Table of minimum direct gap and effective hole mass for crystals of three elements

Below are 7 crystals of three elements. The minimum direct gap and effective hole mass in the table come from PBEsol calculations run in VASP 6.6.1.

```
crystal   structure  minimum direct gap (eV)  hole mass (mₑ)
K3BiCl6       Fm-3m                      3.9            1.48
PbTe2O6      P2_1/c                      1.9            2.03
TiSnN2         Ima2                      1.1            0.41
MgGeS3          R-3                      1.0            0.66
BaSrH4       P4/mmm                      0.7            0.31
HgPb3Se4        R3m                      0.6            0.50
InAlSb2          Cm                      0.5            0.10
```

There is a tendency for the minimum direct gap to be larger where the effective hole mass is larger. Compare PbTe2O6 with K3BiCl6: at 2.03 mₑ against 1.48 mₑ, the effective hole mass of PbTe2O6 is larger, while its minimum direct gap of 1.9 eV is smaller than the 3.9 eV of K3BiCl6. InAlSb2 sits at the low end with an effective hole mass of 0.10 mₑ, and PbTe2O6 at the high end with 2.03 mₑ.